# A table of point defects in crystals that contain tin with their maximum gap near the Fermi level and distance to the site's neighbours

In this exercise we look at 11 point defects in crystals that contain tin. For each one, the maximum gap near the Fermi level and distance to the site's neighbours were calculated with PBE+D3(BJ), using VASP 6.6.1.

| crystal | crystal structure | defect | max. gap near the Fermi level (eV) | mean distance to neighbours (Å) |
|---|---|---|---|---|
| ZnSn2O3 | P2_1/m | Cd-doped, cell of 24 atoms | 0.723 | 2.3258 |
| Sn3SeS5 | P3m1 | Te-doped, cell of 36 atoms | 0.732 | 2.8654 |
| SnPbO2 | P4/nmm | 12.5% N, +1.6% biaxial strain in the (001) plane | 0.570 | 2.2905 |
| Sn2Se3S | P3m1 | Bi-doped, cell of 24 atoms | 0.201 | 2.8662 |
| ZrSnS4 | P3m1 | 4.17% As | 0.203 | 2.6833 |
| ZrHfSnS6 | P3m1 | Se-doped, cell of 36 atoms | 0.789 | 2.6781 |
| PtSn3Se2S6 | Cm | Cl-doped, cell of 24 atoms | 0.810 | 2.7290 |
| Sn3Se2S4 | P-3m1 | 12.5% I | 0.667 | 3.0349 |
| ZrSnSe3S | P3m1 | Br-doped, −1% biaxial strain in the (0001) plane, cell of 24 atoms | 0.245 | 2.8050 |
| SnSeS | P3m1 | P-doped, cell of 36 atoms | 0.218 | 2.5991 |
| SnS2 | P6_3mc | P-doped, cell of 24 atoms | 0.372 | 2.5865 |

If we sort by maximum gap near the Fermi level, Cl-doped PtSn3Se2S6 comes out on top with 0.810 eV and Bi-doped Sn2Se3S ends up last with 0.201 eV. Comparing distance to the site's neighbours with maximum gap near the Fermi level, we find no clear relation between the two in this table. ZrSnS4 with 4.17% As and Se-doped ZrHfSnS6 are close in distance to the site's neighbours (2.6833 Å and 2.6781 Å) and still differ clearly in maximum gap near the Fermi level (0.203 eV and 0.789 eV).